For this sheet I ran SCAN calculations in VASP 6.6.1 on 17 crystals of the CsCl type. The table gives the resulting formation energy, lattice parameter a, density and density of states near the Fermi level.

| crystal | formation energy (eV/atom) | a (Å) | density (g/cm³) | DOS within 0.2 eV of the Fermi level (states/eV per atom) |
|---|---|---|---|---|
| AlCo | -0.68 | 2.8124 | 6.41 | 0.354 |
| AlNi | -0.79 | 2.8556 | 6.11 | 0.401 |
| RuSi | -0.73 | 2.8972 | 8.82 | 0.111 |
| AlPt | -1.19 | 3.0315 | 13.24 | 0.318 |
| AlPd | -1.05 | 3.0321 | 7.95 | 0.298 |
| LiNb | 0.63 | 3.1236 | 5.44 | 0.608 |
| MgPd | -0.79 | 3.1269 | 7.10 | 0.434 |
| AuIr | 0.71 | 3.1278 | 21.12 | 1.424 |
| WMo | -0.02 | 3.1462 | 14.92 | 0.458 |
| TiAl | -0.31 | 3.1664 | 3.92 | 0.966 |
| TaPd | 0.01 | 3.1930 | 14.66 | 1.206 |
| TiNb | 0.07 | 3.2583 | 6.76 | 1.959 |
| TaNb | 0.00 | 3.2818 | 12.87 | 1.371 |
| CaPd | -0.69 | 3.4961 | 5.69 | 0.337 |
| GaPb | 0.16 | 3.6833 | 9.20 | 0.444 |
| SnSb | 0.21 | 3.7733 | 7.43 | 0.562 |
| InBi | 0.11 | 3.8592 | 9.35 | 0.555 |

Knowing the formation energy of a crystal in this table tells me little about its density. Among these crystals, the density of AuIr is highest, at 21.12 g/cm³, while that of TiAl is lowest, at 3.92 g/cm³. When I follow one element down its group, the density increases without exception: AlNi 6.11 g/cm³, AlPd 7.95 g/cm³, AlPt 13.24 g/cm³.